Calculated band gap, formation energy and effective electron mass of crystals of four elements

The table lists 13 crystals of four elements with their band gap, formation energy and effective electron mass. All values were calculated with PBEsol in VASP.

| crystal | band gap (eV) | formation energy (eV/atom) | electron mass (mₑ) |
|---|---|---|---|
| Al2In2SbAs3 (C2) | 0.46 | -0.25 | 0.04 |
| AlGa3SbAs3 (Pmm2) | 0.33 | -0.27 | 0.03 |
| AlGaIn2P4 (P-42m) | 1.19 | -0.33 | 0.19 |
| ZnIn2Te2Se2 (C2) | 0.59 | -0.43 | 0.09 |
| KLi3H8N4 (I-4) | 2.24 | -0.53 | 0.56 |
| Na2BeSnSe4 (I-42m) | 0.30 | -0.68 | 0.17 |
| YAl4GaN6 (Cm) | 2.72 | -1.27 | 0.27 |
| Rb2AgAsO4 (P2_1/m) | 1.41 | -1.37 | 0.39 |
| GaInGeO4 (R3m) | 0.80 | -1.48 | 0.26 |
| BaHfBi2O6 (R32) | 0.60 | -2.02 | 0.56 |
| Hf2GeSnO8 (Pmmm) | 1.90 | -2.66 | 0.36 |
| La2AlBO6 (P4/mmm) | 2.90 | -2.96 | 0.48 |
| YScSi2O7 (C2/m) | 4.64 | -3.31 | 1.94 |

YScSi2O7 has the largest effective electron mass, with 1.94 mₑ. AlGa3SbAs3 has the smallest, with 0.03 mₑ. A higher formation energy tends to go with a smaller effective electron mass. The rule does not hold for every pair. KLi3H8N4 and GaInGeO4 form an exception. The formation energy of KLi3H8N4 is -0.53 eV/atom, against -1.48 eV/atom for GaInGeO4. The effective electron mass of KLi3H8N4 is 0.56 mₑ, which is larger than the 0.26 mₑ of GaInGeO4. Split the table by whether the crystals contain oxygen. The 6 that do have a mean effective electron mass of 0.67 mₑ. The others average 0.19 mₑ.